# Calculated work function and density of states near the Fermi level of films that contain silver

For 7 films that contain silver, work function and density of states near the Fermi level were calculated with PBEsol, using SIESTA. The structures used here are PBE relaxations.

<table>
<tr><th>crystal</th><th>crystal structure</th><th>film</th><th>work function (eV)</th><th>DOS within 0.2 eV of the Fermi level (states/eV per atom)</th></tr>
<tr><td>Hf2Ag(100)</td><td>I4/mmm</td><td>6.4 Å</td><td>3.22</td><td>1.269</td></tr>
<tr><td>AlCoAg(11-20)</td><td>P3m1</td><td>4.2 Å</td><td>4.03</td><td>0.948</td></tr>
<tr><td>GaAg2Sn(11-20)</td><td>P-6m2</td><td>4.8 Å</td><td>4.29</td><td>0.439</td></tr>
<tr><td>Al3Cu4AgPt2(010)</td><td>Cm</td><td>6.3 Å</td><td>4.44</td><td>0.432</td></tr>
<tr><td>Al2CuAg(11-20)</td><td>R3m</td><td>8.6 Å</td><td>3.93</td><td>0.376</td></tr>
<tr><td>CuAgSn(001)</td><td>I4/mmm</td><td>19.2 Å</td><td>4.32</td><td>0.322</td></tr>
<tr><td>AgAu(110)</td><td>P4/mmm</td><td>8.2 Å</td><td>4.51</td><td>0.281</td></tr>
</table>

Of all crystals here, Hf2Ag(100) has the highest density of states near the Fermi level and AgAu(110) the lowest. A smaller work function is mostly found in crystals whose density of states near the Fermi level is higher. Compare GaAg2Sn(11-20) and Al2CuAg(11-20): the density of states near the Fermi level is higher for GaAg2Sn(11-20) (0.439 states/eV per atom, against 0.376 states/eV per atom), but the work function is larger (4.29 eV, against 3.93 eV). Split by whether they contain copper, the crystals give mean density of states near the Fermi level values of 0.377 states/eV per atom (3 crystals) and 0.734 states/eV per atom (the rest).